### Crystals of space group Imm2: volume per atom and formation energy

For this report I calculated the volume per atom and formation energy of 17 crystals of space group Imm2, using PBEsol in GPAW 26.7.0, and the results are gathered in the table below. Unlike the other columns, the mean atomic mass comes straight from the formula rather than from the calculations.

```
crystal      volume per atom (Å³)  formation energy (eV/atom)  mean atomic mass (u)
Mg2CdWTe6                    36.3                      -0.049                   111
GeBi2Te3Se                   31.6                      -0.079                   136
Ge5SnPb4                     30.8                       0.218                   131
Zn5Te4Se                     26.6                      -0.446                    92
Ga2InSbAs2                   26.5                      -0.189                    88
NaLiSi2                      25.4                       0.303                    22
AlIn2As2P                    25.2                      -0.288                    73
Zn2HgSe3                     24.3                      -0.514                    95
Si7Sn3                       23.9                       0.108                    55
Sc4Cu4Se7S                   23.2                      -0.970                    64
CsK3Ag4O4                    22.9                      -0.776                    62
Ge9C                         20.4                       0.210                    67
Zn5SeS4                      19.8                      -0.793                    53
Si5Ge3C2                     16.0                       0.209                    38
Al5Cu3Ir                     14.5                      -0.210                    58
NiRu5Si3Ge3                  12.8                      -0.394                    72
ZnFe2Co3O8                    9.3                      -1.177                    34
```

Broadly speaking, the mean atomic mass and the volume per atom rise together, though there are some exceptions. NiRu5Si3Ge3 goes against this. Its mean atomic mass is higher than that of NaLiSi2 (72 u against 22 u), yet its volume per atom is smaller (12.8 Å³ against 25.4 Å³). Of the crystals in the table, Mg2CdWTe6 has the largest volume per atom (36.3 Å³) and ZnFe2Co3O8 has the smallest volume per atom (9.3 Å³). With nearly equal mean atomic mass, 73 u for AlIn2As2P and 72 u for NiRu5Si3Ge3, the two crystals still have a clearly different volume per atom, 25.2 Å³ and 12.8 Å³.